### Films with (0001) faces, computed work function and density of states near the Fermi level

For 10 films with (0001) faces, work function and density of states near the Fermi level were computed. The method was PBEsol, and the program was CP2K 2026.2. The table shows the results. The crystal structures were relaxed beforehand with r2SCAN, a different method.

```
crystal         crystal structure    film  work function (eV)  DOS within 0.2 eV of the Fermi level (states/eV per atom)
Pd2Pt7(0001)                P-31m   6.8 Å               5.979                                                       2.47
ScCd3(0001)              P6_3/mmc   4.8 Å               4.051                                                       1.23
NbSi2(0001)                P6_222  10.9 Å               4.319                                                       0.77
Pt4B(0001)                   R-3m  21.0 Å               5.698                                                       0.75
TaGe2(0001)                P6_222  11.2 Å               4.402                                                       0.67
Al4CoIr2(0001)               R-3m   6.6 Å               4.496                                                       0.53
Cu3Sn(0001)              P6_3/mmc   4.2 Å               4.508                                                       0.52
LiZn3(0001)              P6_3/mmc   4.3 Å               3.999                                                       0.39
Cu3Ge(0001)              P6_3/mmc  12.5 Å               4.919                                                       0.30
AgAu2(0001)             CdI2 type  21.1 Å               5.260                                                       0.29
```

Sorting by work function gives no clear order in the density of states near the Fermi level. The work function is largest for Pd2Pt7(0001) (5.979 eV) and smallest for LiZn3(0001) (3.999 eV).